### Calculated volume per atom and density of crystals that contain barium

For 20 crystals that contain barium, the volume per atom and density were determined by calculation. The method was PBE and the code was the unnamed code. The mean atomic mass requires no calculation, as it is fixed by the chemical formula.

| crystal | structure | volume per atom (Å³) | mean atomic mass (u) | density (g/cm³) |
|---|---|---|---|---|
| BaBCl3 | P-4m2 | 40.49 | 51 | 2.09 |
| BaMg6Cd | Amm2 | 27.65 | 49 | 2.97 |
| Ba3MgCd | Pm-3m | 58.10 | 110 | 3.14 |
| Ba2Ca | P6/mmm | 54.87 | 105 | 3.17 |
| CsBa3 | Fm-3m | 71.17 | 136 | 3.18 |
| BaCa2P2 | P4/mbm | 27.15 | 56 | 3.42 |
| Ba3P5 | Pm-3m | 31.03 | 71 | 3.79 |
| BaZrS3 | Pnma | 25.26 | 65 | 4.27 |
| BaTe | I-4m2 | 50.09 | 132 | 4.39 |
| BaMgAsF | P4/nmm | 23.63 | 64 | 4.49 |
| BaTiO2 | P6/mmm | 19.20 | 54 | 4.70 |
| Ba2TeSe | R-3m | 40.23 | 120 | 4.97 |
| BaZn3 | Cu3Au type | 27.20 | 83 | 5.09 |
| Ba2C3 | R-3m | 18.47 | 62 | 5.59 |
| Ba3Ta | Cu3Au type | 39.34 | 148 | 6.26 |
| BaAuSn | P4/mmm | 34.67 | 151 | 7.23 |
| BaHf3H2 | P4/mmm | 19.79 | 112 | 9.44 |
| Ba2W3 | Pm-3m | 26.81 | 165 | 10.23 |
| BaRe | CsCl type | 25.81 | 162 | 10.41 |
| BaW3 | Cu3Au type | 19.93 | 172 | 14.35 |

Of the crystals considered, BaW3 has the highest density, at 14.35 g/cm³, whereas BaBCl3 has the lowest, at 2.09 g/cm³. A higher mean atomic mass is, for the most part, accompanied by a higher density. One exception is CsBa3 relative to Ba2C3. The mean atomic mass is 136 u for CsBa3 and 62 u for Ba2C3, but the density of CsBa3, 3.18 g/cm³, is lower than the 5.59 g/cm³ of Ba2C3. That CsBa3 is less dense than Ba2C3 while having heavier atoms follows from the space they occupy: the volume per atom is 71.17 Å³ for CsBa3 and 18.47 Å³ for Ba2C3. Another deviation concerns Ba3MgCd and BaTiO2. Although the mean atomic mass of Ba3MgCd is higher (110 u versus 54 u), its density is lower (3.14 g/cm³ versus 4.70 g/cm³). The atoms of Ba3MgCd take up more room than those of BaTiO2 (58.10 Å³ against 19.20 Å³ per atom), and this accounts for its lower density in spite of their greater mass. Despite an almost identical mean atomic mass, at 110 u for Ba3MgCd and 112 u for BaHf3H2, the two crystals differ markedly in density: 3.14 g/cm³ against 9.44 g/cm³.